## Outward shift of the neighbours, maximum shift of a host atom and defect formation energy of point defects in crystals that contain iodine

This table contains calculated values of the outward shift of the neighbours, maximum shift of a host atom and defect formation energy for 9 point defects in crystals that contain iodine. The calculations were made with SevenNet-l3i5 in SevenNet 0.13.0.

| crystal | crystal structure | defect | mean outward shift of neighbours (Å) | max. shift of a host atom (Å) | defect formation energy (eV) |
|---|---|---|---|---|---|
| YCI | – | C vacancy, sheet, cell of 23 atoms | −0.636 | 0.636 | 0.4 |
| Sr2TlAsI2 | P-6m2 | As vacancy, +0.75% biaxial strain in the (0001) plane, cell of 23 atoms | 0.279 | 0.742 | 1.4 |
| La2Al2I | P6_3/mmc | La-on-Al antisite, cell of 30 atoms | −0.408 | 0.652 | 2.1 |
| LaSc2S4I | P4/mmm | S vacancy, cell of 31 atoms | 0.199 | 0.327 | 2.2 |
| LiGaAsI | R3m | As vacancy, cell of 27 atoms | 0.007 | 0.291 | 2.3 |
| BaIBr | – | Br vacancy, sheet, cell of 35 atoms | 0.352 | 0.366 | 2.3 |
| Na3I2Cl | P-3m1 | Na vacancy (next to 3 Cl and 3 I), cell of 23 atoms | 0.090 | 0.207 | 2.5 |
| Sr2H3I | P-3m1 | I vacancy, cell of 23 atoms | 0.004 | 0.048 | 2.8 |
| LiIO3 | P6_3 | Li vacancy, cell of 29 atoms | 0.140 | 0.442 | 4.3 |

The Li vacancy in LiIO3 has the highest defect formation energy of the table, 4.3 eV, and the C vacancy in YCI the lowest, 0.4 eV. A tendency is seen for the defect formation energy to be lower in crystals whose maximum shift of a host atom is larger. This does not hold for the Li vacancy in LiIO3 and the As vacancy in LiGaAsI. The maximum shift of a host atom of the Li vacancy in LiIO3 is larger, 0.442 Å against 0.291 Å, while its defect formation energy is higher, 4.3 eV against 2.3 eV. All defects are taken as neutral. Their energies are given for atoms exchanged with the pure elements.